Calculated effective electron mass, effective hole mass and formation energy for crystals of three elements

For 14 crystals of three elements, I give the effective electron mass, effective hole mass and formation energy below. These are calculated values, obtained with PBE as implemented in GPAW.

| crystal | electron mass (mₑ) | hole mass (mₑ) | formation energy (eV/atom) |
|---|---|---|---|
| Ga2HgSe4 (I-4) | 0.11 | 0.25 | -0.5224 |
| SrZn2N2 (P-3m1) | 0.08 | 0.19 | -0.2475 |
| Tl3IrF6 (Fm-3m) | 0.48 | 7.20 | -1.5944 |
| ZnCd3Se4 (P-43m) | 0.06 | 0.17 | -0.6422 |
| Ga2Se2S (P1) | 0.17 | 0.39 | -0.6127 |
| AlIn4P5 (I-4) | 0.07 | 0.17 | -0.3319 |
| ZnGeN2 (P2_1/c) | 0.17 | 0.60 | -0.0946 |
| CsLiS2 (P3m1) | 0.57 | 2.08 | -0.7276 |
| TiSiO4 (P-42_1m) | 2.18 | 1.96 | -2.6939 |
| TiSiO4 (P-3m1) | 1.27 | 1.18 | -2.7828 |
| Ca2Ta2O7 (Fd-3m) | 0.72 | 1.70 | -3.0162 |
| ZrHfSe4 (Pmmn) | 0.49 | 0.27 | -1.0556 |
| K3SbS4 (Cmc2_1) | 0.57 | 1.66 | -0.9110 |
| GeSnO4 (Pmmm) | 0.16 | 1.62 | -1.5456 |

The largest effective electron mass in the table belongs to TiSiO4 (P-42_1m), at 2.18 mₑ, and the smallest to ZnCd3Se4, at 0.06 mₑ. The effective electron mass and the effective hole mass tend to rise together in this table. I note an exception in TiSiO4 (P-3m1) and Tl3IrF6. The effective electron mass is 1.27 mₑ for TiSiO4 (P-3m1) and 0.48 mₑ for Tl3IrF6, and the effective hole mass is 1.18 mₑ and 7.20 mₑ, so the effective hole mass of TiSiO4 (P-3m1) is smaller. For the 4 entries that contain oxygen, the mean effective electron mass comes to 1.08 mₑ. For the others it is 0.28 mₑ.